### Point defects in crystals that contain strontium: substitution energy and maximum atomic spin moment

Below are r2SCAN results for 10 point defects in crystals that contain strontium. The calculations were run in GPAW 26.7.0 and give the substitution energy and maximum atomic spin moment of each crystal.

| crystal | crystal structure | defect | substitution energy (eV) | max. spin moment of an atom (μB) |
|---|---|---|---|---|
| Sr3P4 | Fdd2 | S-doped, cell of 28 atoms | −0.2 | 0.15 |
| SrN6 | Fddd | S-doped, cell of 42 atoms | 1.1 | 0.17 |
| Sr2ZnN2 | I4/mmm | Bi-doped, cell of 25 atoms | 3.4 | 0.19 |
| SrS2 | I4/mcm | P-doped, cell of 24 atoms | 1.8 | 0.22 |
| SrSe | rock salt | As-doped, cell of 32 atoms | 3.3 | 0.25 |
| SrCaO2 | R-3m | P-doped, cell of 28 atoms | 6.7 | 0.28 |
| SrF2 | fluorite | In-doped, cell of 24 atoms | 6.4 | 0.37 |
| SrCl2 | fluorite | S-doped, cell of 24 atoms | 3.6 | 0.41 |
| SrCaOsH6 | F-43m | Re-doped, cell of 36 atoms | 2.2 | 0.77 |
| Ba2SrTi3O9 | Amm2 | Fe-doped, cell of 30 atoms | 6.4 | 3.32 |

The substitution energy generally increases with the maximum atomic spin moment. This holds for most, though not necessarily all, of the crystals. The trend does not hold for Re-doped SrCaOsH6 and P-doped SrCaO2. Re-doped SrCaOsH6 has a larger maximum atomic spin moment than P-doped SrCaO2 (0.77 μB and 0.28 μB). Its substitution energy of 2.2 eV is still lower than the 6.7 eV of P-doped SrCaO2. The substitution energy of P-doped SrCaO2 is the highest in this set, at 6.7 eV. At the other end, S-doped Sr3P4 has a substitution energy of −0.2 eV. Defect energies are given for neutral defects. The reference for exchanged atoms is the pure elements.